For each of 6 crystals with the fluorite structure, the table gives maximum zone-centre phonon frequency without LO shift, minimum optical phonon frequency, Fermi velocity and lattice parameter a. The values come from calculations with HSE06, carried out in the unnamed code.

```
crystal	max. phonon at Γ, no LO shift (cm⁻¹)	min. optical phonon at Γ (cm⁻¹)	mean Fermi velocity (×10⁵ m/s)	a (Å)
PtPb2	101.6	94.3	10.70	6.74
CoSi2	350.0	340.7	9.86	5.30
PdSi2	274.6	250.9	8.96	5.75
PtSi2	312.9	262.2	8.71	5.75
CoGe2	234.2	182.3	8.12	5.57
NiSi2	336.6	313.9	7.67	5.38
```

Sorting by maximum zone-centre phonon frequency without LO shift and sorting by minimum optical phonon frequency give the same order of crystals without exception. Across the table, the maximum zone-centre phonon frequency without LO shift ranges from 101.6 cm⁻¹ for PtPb2 to 350.0 cm⁻¹ for CoSi2.